**Minimum direct gap and ionisation energy for a set of sheets that contain iodine**

This section reports minimum direct gap and ionisation energy of 10 sheets that contain iodine, computed with PBE0@PBE in GPAW. The input structures were relaxed with PBE+D3(BJ) prior to this work.

| crystal | form | minimum direct gap (eV) | ionisation energy (eV) |
|---|---|---|---|
| IO3 | 2 layers | 4.1 | 9.6 |
| MgCdI4 | single layer | 4.2 | 7.3 |
| YIO | 2 layers | 5.6 | 7.3 |
| TeI | 2 layers | 2.1 | 6.2 |
| LiIO4 | single layer | 5.8 | 10.2 |
| BiSbI6 | 2 layers | 3.4 | 6.9 |
| NaGeI3 | single layer | 4.4 | 6.9 |
| PbI2 | 3 layers | 3.7 | 7.0 |
| MgPb3I8 | 2 layers | 4.0 | 6.9 |
| BiI3 | 3 layers | 3.8 | 7.2 |

Crystals with a higher ionisation energy tend to have a larger minimum direct gap as well, though not in every case. BiI3 and NaGeI3 do not follow this tendency. BiI3 has the higher ionisation energy (7.2 eV against 6.9 eV), but its minimum direct gap (3.8 eV) is smaller than that of NaGeI3 (4.4 eV). Of the crystals listed, LiIO4 has the largest minimum direct gap, at 5.8 eV, and TeI the smallest, at 2.1 eV.